For each of 11 films that contain zinc, the table shows the minimum direct gap, electron affinity and mean nearest-neighbour distance. These figures were computed with WC, using SIESTA.

```
crystal	crystal structure	film	minimum direct gap (eV)	electron affinity (eV)	mean nearest-neighbour distance (Å)
ZnHgF4(100)	–	10 Å, F at the surface	1.922	5.93	2.063
Zn3Hg3Cl2F10(100)	–	10 Å, Cl at the surface	0.628	5.91	2.105
ZnSnTeC(11-20)	R3m	7.6 Å	0.727	4.34	2.199
Mg3ZnCd2O6(100)	–	13 Å, Cd at the surface	0.542	4.27	2.106
CdZnS2(11-20)	R3m	8.0 Å	2.204	3.81	2.351
ZnS(10-10)	wurtzite	13.1 Å	2.486	3.51	2.299
Mg2Zn2SeS3(11-20)	P3m1	3.9 Å	3.099	3.10	2.345
NaZnSb(100)	P4/nmm	8.8 Å	0.344	2.94	2.817
Zn2TeS(11-20)	R3m	4.0 Å	2.927	2.89	2.362
LiZnP(110)	half-Heusler	18.3 Å	1.382	2.89	2.449
Mg5ZnO6(100)	–	13 Å, Mg at the surface	3.584	1.47	2.107
```

In most pairs of crystals, the one with the larger mean nearest-neighbour distance has the smaller electron affinity. Compare CdZnS2(11-20) with Mg5ZnO6(100). With 2.351 Å against 2.107 Å, CdZnS2(11-20) has the larger mean nearest-neighbour distance. Its electron affinity, however, is larger, at 3.81 eV against 1.47 eV. Compare Mg3ZnCd2O6(100) and Mg5ZnO6(100). Their mean nearest-neighbour distances nearly match at 2.106 Å and 2.107 Å, while their electron affinities are 4.27 eV and 1.47 eV. At one end of the mean nearest-neighbour distance column stands NaZnSb(100) with 2.817 Å. At the other end stands ZnHgF4(100) with 2.063 Å.